The table below lists the band gaps of 10 crystals that contain zinc, calculated with LDA in CP2K. Before these calculations, all structures had been relaxed using PBEsol. Values of the mean atomic mass come from the chemical formula alone and are not outputs of the calculations.

```
crystal      structure  band gap (eV)  mean atomic mass (u)
ZnCrTe2           R-3m            0.0                  93.1
MnZnSe2           P3m1            0.2                  69.6
ZnO          rock salt            0.8                  40.7
MnZnSe2          P-3m1            0.0                  69.6
MgSc4ZnSe8       F-43m            0.3                  64.4
Zn3CdO4             Cm            0.2                  46.6
Zn3Hg2S5           R3m            0.2                  75.8
MgZn2O3          P-3m1            1.8                  33.8
ZnIn2O4           Pnma            0.6                  51.3
Zn2Hg3Te4Se        R3m            0.0                 132.2
```

For the 4 crystals that contain oxygen, the mean band gap comes to 0.8 eV, whereas the other crystals average 0.1 eV. A higher mean atomic mass tends to go with a smaller band gap, although the relation is not strict. Compared with Zn3CdO4, MgSc4ZnSe8 has a higher mean atomic mass (64.4 u versus 46.6 u) but a larger band gap (0.3 eV versus 0.2 eV), contrary to the general pattern.